**Minimum direct gap, Young's modulus and volume per atom of crystals of space group Imm2**

For 8 crystals of space group Imm2, minimum direct gap, Young's modulus and volume per atom were calculated with PBEsol in VASP and are tabulated below.

\begin{tabular}{lrrr}
\hline
crystal & minimum direct gap (eV) & Young's modulus (GPa) & volume per atom (Å³) \\
\hline
In2S3 & 0.790 & 32.6 & 25.6 \\
ZnCdHgTe3 & 0.213 & 43.9 & 32.1 \\
ZnCd2S3 & 1.226 & 59.1 & 22.8 \\
Al3AsPN & 0.420 & 128.9 & 17.0 \\
Al3P2N & 0.222 & 146.1 & 16.5 \\
B3Sb2As & 1.177 & 226.3 & 16.4 \\
B3SbAs2 & 1.282 & 256.4 & 15.0 \\
SiC3 & 1.045 & 601.5 & 8.1 \\
\hline
\end{tabular}

A higher Young's modulus tends to go with a smaller volume per atom. An exception is ZnCdHgTe3: its Young's modulus is higher than that of In2S3 (43.9 GPa against 32.6 GPa), yet its volume per atom is larger (32.1 Å³ against 25.6 Å³).